Each row is one of 7 films with (110) faces. The columns give net spin moment per atom, electron affinity, surface energy and ionisation energy. Every value was calculated with PBEsol, using the unnamed code.

| crystal | crystal structure | film | net moment per atom (μB) | electron affinity (eV) | surface energy (J/m²) | ionisation energy (eV) |
|---|---|---|---|---|---|---|
| V2Mn2O7(110) | C2/m | 15.0 Å | 0.909 | 5.08 | 0.63 | 5.17 |
| Mn2As2O7(110) | C2/m | 10.4 Å | 0.909 | 4.64 | 0.42 | 5.28 |
| NiWO4(110) | P2/c | 3.5 Å | 0.333 | 6.34 | 0.81 | 6.57 |
| NbVO4(110) | I4_1md | 4.7 Å | 0.333 | 5.01 | 1.05 | 5.07 |
| Ba2FeBiO6(110) | Fm-3m | 11.7 Å | 0.299 | 4.41 | 0.75 | 4.59 |
| Ca2Ti2MnO8(110) | C2/m | 10.4 Å | 0.231 | 3.60 | 0.96 | 5.38 |
| MgVO3(110) | Cmcm | 14.0 Å | 0.200 | 3.45 | 1.19 | 3.88 |

The trend is negative. A larger net spin moment per atom usually comes with a lower surface energy. NbVO4(110) and Ba2FeBiO6(110) form an exception. NbVO4(110) has a larger net spin moment per atom (0.333 μB against 0.299 μB). Its surface energy is higher all the same (1.05 J/m² against 0.75 J/m²). A mean net spin moment per atom of 0.683 μB holds for the 3 crystals that contain manganese. The remaining ones average 0.291 μB.